For 8 films with (001) faces, the electron affinity, ionisation energy and band gap listed here were obtained from calculations with rev-vdW-DF2, carried out in CP2K 2026.2. These calculations start from structures that had been relaxed with PBE.

```json
[
  {"crystal": "LaNbO4(001)", "crystal structure": "I4_1/a", "film": "11.7 Å", "electron affinity (eV)": 3.2, "ionisation energy (eV)": 7.091, "band gap (eV)": 3.9},
  {"crystal": "Na3AsS4(001)", "crystal structure": "P-42_1c", "film": "7.2 Å", "electron affinity (eV)": 4.3, "ionisation energy (eV)": 6.356, "band gap (eV)": 2.0},
  {"crystal": "MgTi2O5(001)", "crystal structure": "Cmcm", "film": "5.1 Å", "electron affinity (eV)": 3.6, "ionisation energy (eV)": 6.295, "band gap (eV)": 2.7},
  {"crystal": "RuP4(001)", "crystal structure": "P-1", "film": "11.7 Å", "electron affinity (eV)": 4.9, "ionisation energy (eV)": 5.174, "band gap (eV)": 0.2},
  {"crystal": "KSbSe2(001)", "crystal structure": "P2/c", "film": "6.3 Å", "electron affinity (eV)": 4.0, "ionisation energy (eV)": 5.005, "band gap (eV)": 1.0},
  {"crystal": "SiGe(001)", "crystal structure": "Pnma", "film": "10.3 Å, H-capped", "electron affinity (eV)": 3.8, "ionisation energy (eV)": 4.545, "band gap (eV)": 0.7},
  {"crystal": "BaAgO2(001)", "crystal structure": "Cmcm", "film": "4.4 Å", "electron affinity (eV)": 4.3, "ionisation energy (eV)": 4.491, "band gap (eV)": 0.2},
  {"crystal": "ScN(001)", "crystal structure": "rock salt", "film": "4.5 Å", "electron affinity (eV)": 3.1, "ionisation energy (eV)": 3.651, "band gap (eV)": 0.5}
]
```

As a rule, the ionisation energy and the band gap rise together in this table, although individual crystals may depart from this. An exception is found in RuP4(001) and SiGe(001). The ionisation energy of RuP4(001) is higher (5.174 eV against 4.545 eV), but its band gap, at 0.2 eV, is smaller than that of SiGe(001), at 0.7 eV.